We report calculated volume per atom and minimum optical phonon frequency for 15 crystals that contain lanthanum. Calculations used PBEsol in the unnamed code. The mean atomic mass is not a calculated quantity. It follows directly from the chemical formula.

```
crystal,mean atomic mass (u),volume per atom (Å³),min. optical phonon at Γ (cm⁻¹)
Ca2LaRuO6 (R-3),41.61,13.79,129
LaMo2B2 (I4/mmm),70.49,15.15,127
LaScO3 (P-6m2),46.37,18.26,109
LaTaO4 (C2/c),63.98,13.53,101
LaAl2Ge2 (P-3m1),67.63,22.01,100
LaGa3Pd2 (P6/mmm),93.49,17.91,67
LaCd2Ru2B (P4/mmm),96.11,17.91,62
KLaTiO4 (P4/nmm),41.41,13.95,61
LaZnAuBi2 (P3m1),163.84,28.81,49
BaLa3As3S (P-6m2),101.36,33.76,40
La2AlInO6 (R-3),51.56,12.33,39
LaCuAuGe2 (I-4m2),108.94,19.00,26
Sr2LaTaO6 (Pmm2),59.11,17.07,-38
La2TiFeO6 (Fm-3m),47.75,11.87,-221
LaMg2TaO6 (P4/mmm),46.45,15.19,-336
```

The highest minimum optical phonon frequency is found for Ca2LaRuO6, the lowest minimum optical phonon frequency for LaMg2TaO6. No correlation between mean atomic mass and minimum optical phonon frequency can be identified from these values.

Where the table lists a negative phonon frequency, that frequency is imaginary. Such a mode implies that this form of the structure is not stable. Such calculations give no indication of whether every crystal here can be made. Some are hypothetical.